Below: layer spacing, interlayer binding energy and mean nearest-neighbour distance for 10 sheets that contain tellurium, as calculated with rev-vdW-DF2 in VASP.

```
crystal                             form  layer spacing (Å)  binding energy of the two layers (J/m²)  mean nearest-neighbour distance (Å)
Bi2Te2Se         turned 180°, Te over Se              11.20                                    0.175                                 3.03
GeSb2Te3S        turned 180°, Te over Sb              13.75                                    0.331                                 2.91
HgPbTe2       parallel, Te over a hollow               8.44                                    0.276                                 2.91
WTe2       turned 180°, Te over a hollow               7.28                                    0.307                                 2.74
VTe2          parallel, Te over a hollow               6.78                                    0.387                                 2.70
GeBiSbTe4        turned 180°, Te over Te              15.20                                    0.186                                 3.00
Cr2TeSe2         turned 180°, Te over Cr               9.32                                    0.352                                 2.58
SnBiSbTe4        turned 180°, Te over Sb              14.16                                    0.328                                 3.10
CoTe2            turned 180°, Te over Co               5.81                                    0.605                                 2.54
Ti2PTe2          turned 180°, Te over Te              10.28                                    0.251                                 2.59
```

The largest mean nearest-neighbour distance in the table was found for SnBiSbTe4, at 3.10 Å. The smallest mean nearest-neighbour distance was that of CoTe2, at 2.54 Å. Crystals with a larger layer spacing mostly had a larger mean nearest-neighbour distance as well. Against this tendency, the mean nearest-neighbour distance of Cr2TeSe2 (2.58 Å) was smaller than that of WTe2 (2.74 Å), even though Cr2TeSe2 had the larger layer spacing (9.32 Å against 7.28 Å). The comparison of Ti2PTe2 with HgPbTe2 likewise gave an exception. With 10.28 Å, Ti2PTe2 had the larger layer spacing (8.44 Å for HgPbTe2), but its mean nearest-neighbour distance (2.59 Å) was smaller than that of HgPbTe2 (2.91 Å).